Minimum optical phonon frequency and maximum zone-centre phonon frequency without LO shift computed for a set of crystals that contain nickel

Each of the 14 crystals that contain nickel in the table was calculated with PET-OMat-S in UPET 0.3.1, and the table gives the resulting minimum optical phonon frequency and maximum zone-centre phonon frequency without LO shift.

```
crystal              min. optical phonon at Γ (cm⁻¹)  max. phonon at Γ, no LO shift (cm⁻¹)
NiW2 (fluorite)                               127.14                                   199
NiAgRu2 (P4/mmm)                               66.89                                   234
YNi2 (cubic Laves)                            122.55                                   254
FeNi4Pd2Pt (Pmm2)                             102.81                                   263
Nb2CoNi (Pmmm)                                 75.45                                   264
FeNi2Pt (R3m)                                  71.06                                   273
Nb2NiSe6 (P4_2/mnm)                           -30.68                                   286
CeCdNi4 (F-43m)                               106.98                                   287
Co3NiPtSi5 (P4mm)                             -58.57                                   353
Ta3AlNi8 (R3m)                                 36.07                                   407
Sc2Ni2Br3N3 (P-6m2)                          -193.35                                   425
LiNi2AgO4 (P2/m)                               50.00                                   514
BaNiSeO (Cmcm)                                 53.68                                   571
ZnBe2Al2Ni (Pm)                              -121.62                                   583
```

On the whole, maximum zone-centre phonon frequency without LO shift and minimum optical phonon frequency move in opposite directions here: where the maximum zone-centre phonon frequency without LO shift is higher, the minimum optical phonon frequency is mostly lower. A departure from this pattern is seen for CeCdNi4 and NiAgRu2. Their maximum zone-centre phonon frequencies without LO shift are 287 cm⁻¹ and 234 cm⁻¹, so CeCdNi4 has the higher maximum zone-centre phonon frequency without LO shift, but the minimum optical phonon frequencies are 106.98 cm⁻¹ and 66.89 cm⁻¹, so the minimum optical phonon frequency of CeCdNi4 is higher. In the table of phonon frequencies below, a negative value stands for an imaginary frequency, which means that the structure is not stable in this form.